# Calculated electron affinity, minimum direct gap and ionisation energy of films with (110) faces that contain nitrogen

Below are calculated values of electron affinity, minimum direct gap and ionisation energy for 7 films with (110) faces that contain nitrogen. The calculations used SCAN in VASP. Before these calculations, each structure had been relaxed with PBEsol.

| crystal | crystal structure | film | electron affinity (eV) | minimum direct gap (eV) | ionisation energy (eV) |
|---|---|---|---|---|---|
| AlN(110) | rock salt | 7.2 Å | 3.6 | 1.071 | 4.7 |
| ScAlGaN3(110) | I4mm | 8.6 Å | 2.4 | 1.908 | 4.3 |
| Sc2AlGaN4(110) | P4/mmm | 10.8 Å | 3.2 | 0.743 | 3.9 |
| ScInN2(110) | P4/mmm | 11.4 Å | 3.5 | 0.947 | 3.9 |
| ScAlN2(110) | P4/mmm | 8.6 Å | 2.0 | 1.807 | 3.8 |
| Y2ScInN4(110) | P4mm | 11.9 Å | 2.3 | 1.343 | 3.6 |
| Sc4AlN5(110) | C2/m | 8.8 Å | 2.3 | 1.047 | 3.3 |

The electron affinity ranges from 2.0 eV for ScAlN2(110) to 3.6 eV for AlN(110). A higher ionisation energy usually goes with a larger electron affinity here. This is a tendency, not a strict rule. ScAlGaN3(110) and ScInN2(110) do not fit the tendency. The ionisation energy is 4.3 eV for ScAlGaN3(110) and 3.9 eV for ScInN2(110). The electron affinity is 2.4 eV for ScAlGaN3(110) and 3.5 eV for ScInN2(110), so the electron affinity of ScAlGaN3(110) is smaller.